**Crystals that contain iron: Poisson's ratios**

In this section we compare 11 crystals that contain iron. With SevenNet-l3i5 in SevenNet, we calculate their Poisson's ratios, which the table lists. We do not calculate the mean atomic mass. We take it from the formula of each crystal.

```json
[
  {"crystal": "FeCo3Ge", "structure": "Cmcm", "mean atomic mass (u)": 61, "Poisson's ratio": 0.39},
  {"crystal": "FeCoNi2", "structure": "Pmmm", "mean atomic mass (u)": 58, "Poisson's ratio": 0.31},
  {"crystal": "AlFe2Mo", "structure": "Heusler", "mean atomic mass (u)": 59, "Poisson's ratio": 0.39},
  {"crystal": "Fe4N", "structure": "Pm-3m", "mean atomic mass (u)": 47, "Poisson's ratio": 0.45},
  {"crystal": "InFe6Si", "structure": "R-3m", "mean atomic mass (u)": 60, "Poisson's ratio": 0.41},
  {"crystal": "Ba2SrCdFe2O6", "structure": "C2/m", "mean atomic mass (u)": 57, "Poisson's ratio": 0.26},
  {"crystal": "TiVMnFe", "structure": "P4mm", "mean atomic mass (u)": 52, "Poisson's ratio": 0.41},
  {"crystal": "Ga2FeCo", "structure": "P2_1", "mean atomic mass (u)": 64, "Poisson's ratio": 0.39},
  {"crystal": "Fe3Co4Ni", "structure": "P-6m2", "mean atomic mass (u)": 58, "Poisson's ratio": 0.34},
  {"crystal": "FeCu3", "structure": "P4/mmm", "mean atomic mass (u)": 62, "Poisson's ratio": 0.38},
  {"crystal": "Fe4Co3", "structure": "R3", "mean atomic mass (u)": 57, "Poisson's ratio": 0.38}
]
```

For this set of crystals, knowing the mean atomic mass tells us little about the Poisson's ratio. Of all the crystals here, Fe4N shows the highest Poisson's ratio, at 0.45, while Ba2SrCdFe2O6 shows the lowest Poisson's ratio, at 0.26.